The table lists the Poisson's ratio and shear modulus of 19 crystals of two elements, calculated with optB88-vdW in VASP 6.6.1.

| crystal | structure | Poisson's ratio | shear modulus (GPa) |
|---|---|---|---|
| CS2 | rutile | 0.382 | 2 |
| Se2C | rutile | 0.365 | 2 |
| TlI | Cmcm | 0.314 | 7 |
| YPb3 | Cu3Au type | 0.408 | 10 |
| AgAu3 | Cu3Au type | 0.420 | 22 |
| CuAu3 | Cu3Au type | 0.414 | 26 |
| GeTe | NiAs type | 0.247 | 29 |
| Fe3As | Cu3Au type | 0.349 | 42 |
| Al2Co | antifluorite | 0.312 | 50 |
| FeRh | CsCl type | 0.340 | 73 |
| MnRh | CsCl type | 0.312 | 80 |
| FeCo3 | Cu3Au type | 0.316 | 87 |
| NbRe2 | I4/mmm | 0.317 | 123 |
| Co3W | Cu3Au type | 0.271 | 151 |
| HfN | rock salt | 0.262 | 157 |
| ScN | rock salt | 0.190 | 162 |
| IrW | Pmma | 0.269 | 183 |
| TaIr3 | Cu3Au type | 0.241 | 203 |
| BN | wurtzite | 0.117 | 385 |

Of the crystals, 3 contain nitrogen. Their mean shear modulus is 235 GPa, against 68 GPa for the rest. As a rule, the Poisson's ratio is lower where the shear modulus is higher. Against this, NbRe2 has a higher shear modulus than GeTe (123 GPa against 29 GPa) but a higher Poisson's ratio (0.317 against 0.247).